Point defects in crystals that contain nickel compared by change in volume per atom and distance to the site's neighbours

Here 15 point defects in crystals that contain nickel are set side by side by their change in volume per atom and distance to the site's neighbours. Every value was computed with EAM using LAMMPS.

| crystal | crystal structure | defect | change in volume (%) | mean distance to neighbours (Å) |
|---|---|---|---|---|
| Fe3CoNiPd | Amm2 | 25% Pt | -1.10 | 2.57 |
| FeNi2 | I4/mmm | 20% Co | -0.43 | 2.51 |
| FeNiCu | P3m1 | Pt-doped, cell of 27 atoms | -0.07 | 2.55 |
| FeNi3 | I4/mmm | 12.5% Cu | 0.04 | 2.52 |
| Fe2NiPt | P4/mmm | 12.5% Co | 0.15 | 2.55 |
| Fe5Co2Ni3 | P2/m | 20% Pt | 0.66 | 2.54 |
| Fe8CoNi7 | P2/m | 14.3% Cu | 0.73 | 2.54 |
| FeNi6Pt | P4/mmm | Pd-doped, cell of 32 atoms | 0.74 | 2.55 |
| Al4NiPt | I422 | 12.5% Ag | 1.76 | 2.77 |
| Fe3Co4Ni5 | Pmm2 | 12.5% Au | 2.04 | 2.56 |
| ZrNi5 | F-43m | 5% Ag | 2.42 | 2.83 |
| Zr2Ni | I4/mcm | 12.5% Pt | 2.50 | 2.79 |
| AlNi | R-3m | 25% Co | 2.87 | 2.62 |
| Fe3Ni4 | R3m | 16.7% Mo | 3.70 | 2.61 |
| AlNiCu2 | P2/m | 25% Au, +3.6% biaxial strain in the (010) plane | 4.02 | 2.67 |

Of all the crystals listed, ZrNi5 with 5% Ag has the largest distance to the site's neighbours, namely 2.83 Å, and FeNi2 with 20% Co the smallest, namely 2.51 Å. Broadly speaking, a larger distance to the site's neighbours goes hand in hand with a larger change in volume per atom in this table.

The trend does not always hold. Fe3CoNiPd with 25% Pt has a larger distance to the site's neighbours than Fe8CoNi7 with 14.3% Cu (2.57 Å against 2.54 Å), yet its change in volume per atom is smaller: -1.10 % compared with 0.73 %. The 10 crystals in the table that contain iron have a mean distance to the site's neighbours of 2.55 Å, compared with 2.74 Å for the rest. A near tie in distance to the site's neighbours (2.55 Å for Pt-doped FeNiCu, 2.56 Å for Fe3Co4Ni5 with 12.5% Au) does not carry over to the change in volume per atom, which is -0.07 % for Pt-doped FeNiCu and 2.04 % for Fe3Co4Ni5 with 12.5% Au.